The table below lists 17 crystals of space group P3m1 with their Fermi velocity and density of states near the Fermi level, all of them calculated with LDA in FLEUR. The crystal structures were relaxed beforehand with PBEsol, and these calculations start from those structures. Whether all of these crystals can be made is not something this kind of calculation shows, and some of them exist only on paper.

```
crystal   mean Fermi velocity (×10⁵ m/s)  DOS within 0.2 eV of the Fermi level (states/eV per atom)
MnCoNi                               2.5                                                       1.69
NiAuPd2                              2.2                                                       1.52
TiAgIrRu                             2.6                                                       1.31
MnFeNi                               2.8                                                       1.27
TiNbC                                2.6                                                       0.97
AgIrRuMo                             4.8                                                       0.76
HfMoC                                2.2                                                       0.68
GeSnPb2                              5.9                                                       0.60
TiWSi                                2.3                                                       0.60
NbSiC2                               3.0                                                       0.60
AlWAsC                               6.6                                                       0.54
Al2NiCu                              5.5                                                       0.42
BAsPN                                3.9                                                       0.41
NbGaN2                               3.8                                                       0.40
In2AgAu                              8.0                                                       0.39
InAgAuSb                             9.6                                                       0.34
InAgAuPd                             8.6                                                       0.30
```

The mean Fermi velocity is 8.7 ×10⁵ m/s for the 3 crystals that contain indium and 3.6 ×10⁵ m/s for all the rest. If you sort by Fermi velocity, the densities of states near the Fermi level tend to drop as you go, so a higher Fermi velocity mostly goes with a lower density of states near the Fermi level. Compare TiAgIrRu with HfMoC. The Fermi velocity is higher for TiAgIrRu (2.6 ×10⁵ m/s against 2.2 ×10⁵ m/s), but the density of states near the Fermi level of TiAgIrRu is higher (1.31 states/eV per atom against 0.68 states/eV per atom). Likewise, if you compare MnFeNi with TiWSi, you find that the Fermi velocity of MnFeNi is higher, at 2.8 ×10⁵ m/s versus 2.3 ×10⁵ m/s, but the density of states near the Fermi level of MnFeNi (1.27 states/eV per atom) is higher than that of TiWSi (0.60 states/eV per atom).